### Young's modulus, minimum optical phonon frequency and maximum zone-centre phonon frequency without LO shift in crystals that contain manganese

The table below lists the Young's modulus, minimum optical phonon frequency and maximum zone-centre phonon frequency without LO shift of 20 crystals that contain manganese, all of which I calculated with PET-OMat-S in UPET.

\begin{tabular}{lrrr}
\hline
crystal & Young's modulus (GPa) & min. optical phonon at Γ (cm⁻¹) & max. phonon at Γ, no LO shift (cm⁻¹) \\
\hline
YMn2GeC (Cmcm) & 179 & 117.9 & 704 \\
Mn6Ga2CN (P4/mmm) & 197 & 112.8 & 711 \\
Mn3RuS8 (R-3) & 342 & 176.9 & 402 \\
MgMnSeS (Pmm2) & 43 & 81.1 & 311 \\
Mn2ZnAl (P4/mmm) & 195 & 162.0 & 312 \\
Li2V3MnO8 (R3m) & 92 & -702.2 & 629 \\
ZrMnC (I-4m2) & 175 & 149.7 & 703 \\
MnGeO3 (R3c) & 230 & 155.0 & 681 \\
MnFe2Ni5Pd4 (P4mm) & 197 & 89.2 & 259 \\
TiMnCo2 (Heusler) & 217 & 206.1 & 253 \\
MnCuB8 (C2/m) & 315 & 122.5 & 890 \\
Mn4FeNi5 (P4/mmm) & 130 & 74.0 & 256 \\
MnCoPd2 (C2/m) & 155 & 94.3 & 229 \\
MnFe3 (Cmmm) & 208 & 103.6 & 307 \\
MnNi4Ge3 (Im-3m) & 89 & -60.0 & 247 \\
MnFePd2 (I-4m2) & 120 & 142.8 & 229 \\
MnPd7 (Cmmm) & 130 & 88.2 & 206 \\
Ta2MnCrW2 (C2/m) & 210 & 98.4 & 344 \\
Li6MnCl8 (Fm-3m) & 42 & 97.0 & 378 \\
Mn3Fe3Pt2 (P-4m2) & 181 & 91.6 & 242 \\
\hline
\end{tabular}

Of the crystals listed, Mn3RuS8 has the highest Young's modulus, 342 GPa, and Li6MnCl8 the lowest, 42 GPa. On the whole, the minimum optical phonon frequency is higher where the Young's modulus is higher. The tendency does not hold for MnFe2Ni5Pd4 and MnFePd2: with 197 GPa the Young's modulus of MnFe2Ni5Pd4 is higher than the 120 GPa of MnFePd2, while the minimum optical phonon frequency of MnFe2Ni5Pd4, 89.2 cm⁻¹, is lower than that of MnFePd2, 142.8 cm⁻¹. In the table of phonon frequencies, a negative value stands for an imaginary frequency. Where one appears, I take it to mean that the structure is not stable in this form.